## Worked example: substitution energy and density of states near the Fermi level of bismuth-doped crystals

The values in the table are not measured but calculated: substitution energy and density of states near the Fermi level for 11 bismuth-doped crystals, obtained with rVV10 in VASP.

| crystal | crystal structure | defect | substitution energy (eV) | DOS within 0.4 eV of the Fermi level (states/eV per atom) |
|---|---|---|---|---|
| MgSiTe3 | R3m | Bi-doped, cell of 35 atoms | -0.4 | 0.60 |
| HfWTe2S2 | P3m1 | Bi-doped, cell of 24 atoms | 1.1 | 0.57 |
| PdSe2 | Pa-3 | Bi-doped, cell of 24 atoms | -0.1 | 0.57 |
| ZrMo3Te8 | Pm | Bi-doped, cell of 24 atoms | 0.5 | 0.56 |
| AuGe2SbTe5 | P3m1 | Bi-doped, cell of 36 atoms | -0.2 | 0.50 |
| WMoTe4 | P2_1/m | Bi-doped, cell of 24 atoms | 1.8 | 0.45 |
| TaS2 | R-3m | Bi-doped, cell of 24 atoms | 3.5 | 0.44 |
| Al | fcc | Bi-doped, cell of 36 atoms | 1.9 | 0.41 |
| W2Mo2Te7Se | Pm | Bi-doped, cell of 24 atoms | 1.0 | 0.38 |
| Pt5Se8S2 | Cm | Bi-doped, cell of 30 atoms | 1.0 | 0.27 |
| NbWS4 | P-6m2 | Bi-doped, cell of 24 atoms | 5.0 | 0.24 |

The density of states near the Fermi level ranges from 0.24 states/eV per atom for Bi-doped NbWS4 up to 0.60 states/eV per atom for Bi-doped MgSiTe3. Here the substitution energy and the density of states near the Fermi level tend to move in opposite directions. Not every pair follows this. Although Bi-doped TaS2 has a higher substitution energy than Bi-doped Pt5Se8S2 (3.5 eV against 1.0 eV), its density of states near the Fermi level is higher (0.44 states/eV per atom against 0.27 states/eV per atom). A mean density of states near the Fermi level of 0.51 states/eV per atom is found for the 6 crystals that contain tellurium, and one of 0.39 states/eV per atom for the rest.